For 6 point defects in crystals that contain oxygen, the maximum atomic spin moment and gap between filled and empty levels were calculated with PBE+U using SIESTA. The results are collected in the following table.

| crystal | crystal structure | defect | max. spin moment of an atom (μB) | gap between filled and empty levels (eV) |
|---|---|---|---|---|
| MgZnO2 | R3m | Mn-doped, cell of 28 atoms | 4.65 | 1.20 |
| SrTiO3 | Cm | 16.7% V, +0.75% biaxial strain in the (11-20) plane | 0.96 | 1.08 |
| HfTi3O8 | P2/m | 6.25% Cl | 0.46 | 0.90 |
| ZrTiPb2O6 | Pmm2 | 8.33% N | 0.64 | 0.00 |
| TiO2 | Fd-3m | Ti vacancy, cell of 23 atoms | 0.90 | 0.00 |
| YVO4 | I4_1/amd | 25% Cd | 0.13 | 0.00 |

As a rule, though not without exceptions, a larger gap between filled and empty levels is accompanied by a larger maximum atomic spin moment. Against this tendency, HfTi3O8 with 6.25% Cl has a larger gap between filled and empty levels than the Ti vacancy in TiO2 (0.90 eV and 0.00 eV) but a smaller maximum atomic spin moment (0.46 μB and 0.90 μB).